All change in volume per atom and distance to the site's neighbours values for the 11 point defects in crystals that contain carbon below were calculated in the chgnet package at the CHGNet 0.3.0 level.

| crystal | crystal structure | defect | change in volume (%) | mean distance to neighbours (Å) |
|---|---|---|---|---|
| Hf2InC | P6_3/mmc | 12.5% Sn, +1.5% biaxial strain in the (0001) plane | −0.196 | 3.2391 |
| SnC | wurtzite | Al-doped, −0.75% biaxial strain in the (0001) plane, cell of 36 atoms | −1.102 | 2.0404 |
| SiC | P6_3mc | N-doped, cell of 48 atoms | −0.126 | 1.9221 |
| TiSi2C3 | P6_3mc | 5.56% N | −0.247 | 1.9391 |
| Ti6P5C | P2/m | 10% O | −3.023 | 2.3045 |
| Li2CN2 | I4/mmm | P-doped, cell of 45 atoms | 3.960 | 1.6156 |
| Ti2TaSiC2 | P3m1 | 25% Ga | 1.167 | 2.8472 |
| Si2GeC | Pmn2_1 | 12.5% Al | 1.743 | 2.0143 |
| TaSi4C5 | P3m1 | B-doped, cell of 40 atoms | 0.750 | 2.0160 |
| TaCrMoC3 | P3m1 | 25% V, +1% biaxial strain in the (0001) plane | −0.862 | 2.1766 |
| ZrHf3CN3 | R3m | Se-doped, cell of 32 atoms | 2.769 | 2.5048 |

Across these entries, the distance to the site's neighbours does not follow the change in volume per atom in any recognizable way. At one end of the range stands P-doped Li2CN2, whose change in volume per atom of 3.960 % is the largest in the table, and at the other end Ti6P5C with 10% O, with −3.023 %.